The entries of the following table give the lattice parameter c, density and density of states near the Fermi level of 6 crystals with the rutile structure, as computed with r2SCAN+rVV10 in VASP 6.6.1.

| crystal | c (Å) | density (g/cm³) | DOS within 0.2 eV of the Fermi level (states/eV per atom) |
|---|---|---|---|
| MgGe2 | 5.38 | 3.74 | 0.4 |
| TiSe2 | 3.56 | 5.06 | 0.1 |
| TiS2 | 3.42 | 3.19 | 0.1 |
| IrO2 | 3.18 | 11.61 | 0.5 |
| RuO2 | 3.11 | 7.12 | 0.5 |
| NbO2 | 2.88 | 5.91 | 0.5 |

Among all entries, the highest density is found for IrO2 and the lowest density for TiS2, with values of 11.61 g/cm³ and 3.19 g/cm³ respectively. On the whole, the density of states near the Fermi level follows the density, with crystals of higher density mostly showing a higher density of states near the Fermi level. Comparing TiSe2 with MgGe2 shows a departure from the tendency: TiSe2 has the higher density (5.06 g/cm³ versus 3.74 g/cm³) but the lower density of states near the Fermi level (0.1 states/eV per atom versus 0.4 states/eV per atom). Averaged over the 3 crystals that contain oxygen, the density is 8.21 g/cm³, compared with 4.00 g/cm³ for the others.